This table contains 8 crystals of space group F-43m that contain oxygen. Their lattice parameter a, band gap and formation energy were computed in SIESTA with PBEsol. The mean atomic mass is included for reference and follows from the formula rather than from the calculations. It is known that band gaps from PBEsol are usually smaller than those measured.

```
crystal	a (Å)	band gap (eV)	mean atomic mass (u)	formation energy (eV/atom)
CsClO4	7.7993	5.33	38.73	-0.6995
ZnSO4	7.8111	4.74	26.91	-1.3213
SrLaNbZnO6	7.9691	2.66	48.08	-2.8870
KCaHfNbO6	8.0580	2.35	44.66	-3.0898
CsCaHfNbO6	8.1694	2.34	54.04	-2.9926
Ti4MnFeO8	8.4404	0.00	30.73	-2.6584
RbSrLaMoO6	8.5348	1.79	50.39	-2.6623
RbSrLaWO6	8.5521	2.43	59.18	-2.7783
```

A tendency is seen for the band gap to fall as the lattice parameter a rises: a larger lattice parameter a mostly goes with a smaller band gap. This tendency is not followed by RbSrLaWO6 and CsCaHfNbO6. Although RbSrLaWO6 has the larger lattice parameter a (8.5521 Å, compared with 8.1694 Å for CsCaHfNbO6), its band gap of 2.43 eV is larger than the 2.34 eV of CsCaHfNbO6.

Averaged over the 3 crystals that contain lanthanum, the lattice parameter a is 8.3520 Å, while the remaining crystals average 8.0556 Å. The largest lattice parameter a in the table is found for RbSrLaWO6 (8.5521 Å), the smallest for CsClO4 (7.7993 Å).